Point defects in crystals that contain carbon: defect formation energy and density of states near the Fermi level

Calculations with r2SCAN in GPAW gave the defect formation energy and density of states near the Fermi level of 11 point defects in crystals that contain carbon shown in the table.

<table>
<tr><th>crystal</th><th>crystal structure</th><th>defect</th><th>defect formation energy (eV)</th><th>DOS within 0.4 eV of the Fermi level (states/eV per atom)</th></tr>
<tr><td>Si9GeC4</td><td>Cm</td><td>C-on-Si antisite (site 9 of 9), cell of 42 atoms</td><td>0.762</td><td>0.076</td></tr>
<tr><td>Si5Ge2SnC4</td><td>Cm</td><td>Ge vacancy (next to 4 Si), cell of 23 atoms</td><td>0.624</td><td>0.122</td></tr>
<tr><td>Al3InC3</td><td>P-6m2</td><td>Al interstitial, cell of 29 atoms</td><td>-0.913</td><td>0.123</td></tr>
<tr><td>Si3Ge3SnC</td><td>Pmm2</td><td>Ge vacancy (next to 2 Si and 2 Sn), cell of 31 atoms</td><td>0.523</td><td>0.164</td></tr>
<tr><td>Si3C</td><td>P-4m2</td><td>C vacancy, cell of 31 atoms</td><td>1.623</td><td>0.204</td></tr>
<tr><td>Ta3AlC2</td><td>P6_3/mmc</td><td>C-on-Al antisite, cell of 48 atoms</td><td>5.242</td><td>0.228</td></tr>
<tr><td>ZrHf2CN2</td><td>P-3m1</td><td>Zr-on-Hf antisite, cell of 24 atoms</td><td>0.038</td><td>0.274</td></tr>
<tr><td>Ta2NbC3</td><td>P-6m2</td><td>Nb vacancy, cell of 35 atoms</td><td>4.173</td><td>0.296</td></tr>
<tr><td>TaC</td><td>rock salt</td><td>C vacancy, cell of 31 atoms</td><td>-0.618</td><td>0.307</td></tr>
<tr><td>Ti2Ta2NbVC6</td><td>Amm2</td><td>C vacancy (site 5 of 6), cell of 23 atoms</td><td>0.727</td><td>0.388</td></tr>
<tr><td>Ti4AlAsC2</td><td>P-6m2</td><td>Al-on-As antisite, cell of 32 atoms</td><td>1.186</td><td>0.420</td></tr>
</table>

Defect formation energy and density of states near the Fermi level show no clear relation in this table. For the 3 entries that contain germanium, the mean density of states near the Fermi level is 0.121 states/eV per atom. It is 0.280 states/eV per atom for all other entries. Among the crystals listed, density of states near the Fermi level is highest for the Al-on-As antisite in Ti4AlAsC2 and lowest for the C-on-Si antisite in Si9GeC4, with 0.420 states/eV per atom and 0.076 states/eV per atom respectively.